## Table of density, volume per atom and formation energy for crystals that contain germanium

My calculations with LDA in CP2K 2026.2 gave the density, volume per atom and formation energy of the 7 crystals that contain germanium shown in the table. I added the mean atomic mass for comparison. It is taken from the formula and is not an output of the calculations.

| crystal | density (g/cm³) | volume per atom (Å³) | mean atomic mass (u) | formation energy (eV/atom) |
|---|---|---|---|---|
| Si3Ge2SnC2 (Pm) | 5.127 | 15.069 | 46.5 | 0.2540 |
| InGeTe3 (P-31m) | 6.236 | 30.369 | 114.0 | -0.1809 |
| Ge3N4 (I-43d) | 5.972 | 10.881 | 39.1 | -0.4207 |
| MgGeO3 (R-3) | 5.050 | 9.531 | 29.0 | -2.4005 |
| Ge2BiSbTe5 (R3m) | 6.905 | 29.767 | 123.8 | -0.0971 |
| SiGeN2F2 (Cmmm) | 4.717 | 9.781 | 27.8 | -1.4085 |
| Ge4TeSe3 (R3m) | 5.978 | 22.744 | 81.9 | -0.1635 |

At the top of the range for density is Ge2BiSbTe5 with 6.905 g/cm³, and at the bottom is SiGeN2F2 with 4.717 g/cm³. There is a rough trend in the table. The crystals with a higher mean atomic mass usually also have a higher density. An example that breaks the pattern is Si3Ge2SnC2 compared with Ge3N4. Its mean atomic mass (46.5 u) is higher than that of Ge3N4 (39.1 u), and still its density (5.127 g/cm³) is lower than the 5.972 g/cm³ of Ge3N4. I found that Si3Ge2SnC2 is the less dense crystal even though its atoms are heavier than those of Ge3N4. This is because each atom in Si3Ge2SnC2 takes up 15.069 Å³, while in Ge3N4 it takes up 10.881 Å³. As density is mean atomic mass over volume per atom, the extra room is the reason. If I only take the 3 crystals that contain tellurium, the mean density is 6.373 g/cm³. The other crystals give a mean of 5.216 g/cm³.